**Volume per atom and formation energy of crystals that contain gallium**

Calculations with PET-OMat-S+D3(BJ) in UPET gave the volume per atom and formation energy of the 7 crystals that contain gallium listed here.

```
crystal      structure  volume per atom (Å³)  formation energy (eV/atom)
GaInSe2             Pm                 27.05                     -0.5014
NaGaTe2         I4/mcm                 27.24                     -0.5982
GaIn2Sb3        Cmc2_1                 32.82                     -0.0446
AlGa5Sb6            Cm                 28.85                     -0.0818
Ga4Te2SeS           Cm                 26.41                     -0.4541
Ga2In6SbAs7       Amm2                 27.86                     -0.1651
Al2Ga3N5            Cm                 11.07                     -0.9822
```

GaIn2Sb3 had the highest formation energy in the table (-0.0446 eV/atom), and Al2Ga3N5 had the lowest formation energy (-0.9822 eV/atom). A higher formation energy generally went together with a larger volume per atom. One exception was Ga4Te2SeS: its formation energy was higher than that of NaGaTe2 (-0.4541 eV/atom against -0.5982 eV/atom), yet its volume per atom was smaller (26.41 Å³ against 27.24 Å³). The 3 crystals that contain antimony had a mean formation energy of -0.0972 eV/atom, the others one of -0.6340 eV/atom.